Listed here are 13 crystals that contain phosphorus with their mean nearest-neighbour distance and band gap, all calculated with r2SCAN using the unnamed code.

```
crystal            mean nearest-neighbour distance (Å)  band gap (eV)
AlIn2P2N (P3m1)                                 2.3120           0.00
Al5As2PN2 (R3m)                                 2.1240           0.00
CoNiP2 (P-3m1)                                  2.2847           0.00
Ga4Sb2AsP (Cm)                                  2.4620           0.00
Al3B3PN5 (Amm2)                                 1.6163           0.00
La2Pd4AsP3 (Amm2)                               2.5531           0.00
Ga3PN2 (P3m1)                                   2.0110           0.00
CeRu4P12 (Im-3)                                 2.3689           0.32
Ti2AlNi2P (R3m)                                 2.3758           0.52
Zn3Si2GeP6 (C2)                                 2.2972           0.89
BP (wurtzite)                                   1.9591           1.19
B6SbP5 (P31m)                                   1.9855           1.23
AlP (zinc blende)                               2.3723           1.93
```

The largest mean nearest-neighbour distance in the table belongs to La2Pd4AsP3, at 2.5531 Å, and the smallest to Al3B3PN5, at 1.6163 Å. No clear pattern links the mean nearest-neighbour distance to the band gap in these data.